For 19 crystals of space group P3m1 that contain selenium, the lattice parameter a and density given here were calculated with CHGNet 0.3.0, using the chgnet package. The mean atomic mass follows from the formula, so it is not a calculated result.

```
crystal       a (Å)  mean atomic mass (u)  density (g/cm³)
Mg2SeS        4.137                    40            2.637
Ca2Zn2SeS3    4.151                    48            3.051
Mg3TeSeS      4.235                    52            3.100
MgCdSeS       4.211                    62            3.865
Zn4SeS3       3.895                    55            4.312
Zn2SeS        3.946                    60            4.584
ZnCdSeS       4.115                    72            4.813
MgZn5Te3Se3   4.212                    81            4.945
Cd2SeS        4.280                    84            4.972
Zn2BeTeSe2    4.014                    71            5.091
ZnCdSe2       4.145                    84            5.242
MgPbTeSe      4.349                   110            5.315
FeCuSeO       3.527                    54            5.394
Cd2HgSeS2     4.260                    95            5.692
Cd4HgSe5      4.377                   105            5.759
Ge2SnTeSe2    4.194                    92            5.759
Cd2Hg2SeS3    4.246                   100            6.050
ZnHgSeS       4.035                    94            6.250
Zn2Hg2Te2SeS  4.333                   112            6.377
```

The lattice parameter a ranges from 3.527 Å for FeCuSeO to 4.377 Å for Cd4HgSe5. The lattice parameter a and the mean atomic mass tend to rise together: a larger lattice parameter a usually comes with a higher mean atomic mass.

Not every pair follows the pattern. For Mg3TeSeS and ZnHgSeS, the lattice parameters a are 4.235 Å and 4.035 Å, so Mg3TeSeS has the larger lattice parameter a, yet the mean atomic masses are 52 u and 94 u, and the mean atomic mass of Mg3TeSeS is the lower one. Although their lattice parameters a are close (4.151 Å for Ca2Zn2SeS3, 4.145 Å for ZnCdSe2), the mean atomic masses of Ca2Zn2SeS3 and ZnCdSe2 differ clearly: 48 u against 84 u. These results do not establish that every crystal listed can be made. Some of them are known only from calculations.